The lattice parameter a and shear modulus of crystals of space group P6_3mc

The table below lists the lattice parameter a and shear modulus of 12 crystals of space group P6_3mc, all calculated with PBE in the unnamed plane-wave code.

| crystal | a (Å) | shear modulus (GPa) |
|---|---|---|
| TiNbAlC | 3.078 | 115.0 |
| MoSiC2 | 3.113 | 101.3 |
| Ti2AlN3 | 3.210 | 78.0 |
| ScNbInC | 3.249 | 86.1 |
| ZnO | 3.272 | 41.3 |
| MgO | 3.273 | 48.4 |
| ScGa2N3 | 3.317 | 68.6 |
| TaC | 3.429 | 62.2 |
| SnC | 3.595 | 85.5 |
| CdO | 3.641 | 18.5 |
| ZnS | 3.848 | 33.1 |
| CdS | 4.192 | 17.5 |

A quick scan shows that the shear modulus ranges from 17.5 GPa for CdS up to 115.0 GPa for TiNbAlC. As a general pattern, the shear modulus tends to be lower where the lattice parameter a is larger. Some crystals may not follow it. Exceptions do occur, such as SnC compared with ZnO. With 3.595 Å against 3.272 Å, SnC has the larger lattice parameter a, but its shear modulus (85.5 GPa) is higher than that of ZnO (41.3 GPa). Two crystals, ScNbInC and ZnO, have nearly equal lattice parameter a (3.249 Å, 3.272 Å). Their shear modulus, on the other hand, is clearly different: 86.1 GPa compared with 41.3 GPa. If we average separately, the 5 crystals that contain carbon reach a mean shear modulus of 90.0 GPa, and the rest reach 43.6 GPa.